Calculations with PBE in Quantum ESPRESSO 7.5 give the lattice parameter a, density and Fermi velocity of the 12 crystals of space group Pmmm that contain platinum listed here.

```
crystal   a (Å)  density (g/cm³)  mean Fermi velocity (×10⁵ m/s)
AlCuAgPt   3.63             11.1                             6.9
TiTaPtRu   3.71             13.8                             4.2
CuPt3      2.76             18.2                             2.7
Fe2NiPt    2.65             11.9                             4.1
MnFePt2    2.78             14.6                             3.5
Cu3Pt      2.72             12.4                             6.8
FeNiPtRe   3.49             15.7                             2.6
TiFeNiPt   3.71             11.2                             3.2
CoNiPt2    2.70             15.7                             3.1
MnNiPdPt   3.70             12.4                             3.6
NiPdPt2    2.75             15.9                             2.7
CoNiPtRu   3.59             13.2                             2.7
```

The density ranges from 11.1 g/cm³ for AlCuAgPt to 18.2 g/cm³ for CuPt3. The density and the Fermi velocity broadly move in opposite directions: where the density is higher, the Fermi velocity is mostly lower. TiTaPtRu and TiFeNiPt go against this tendency. The density of TiTaPtRu is higher (13.8 g/cm³ against 11.2 g/cm³), while its Fermi velocity is higher: 4.2 ×10⁵ m/s against 3.2 ×10⁵ m/s. With 11.1 g/cm³ and 11.2 g/cm³, AlCuAgPt and TiFeNiPt are nearly matched in density. In Fermi velocity, however, they differ clearly: 6.9 ×10⁵ m/s for AlCuAgPt and 3.2 ×10⁵ m/s for TiFeNiPt.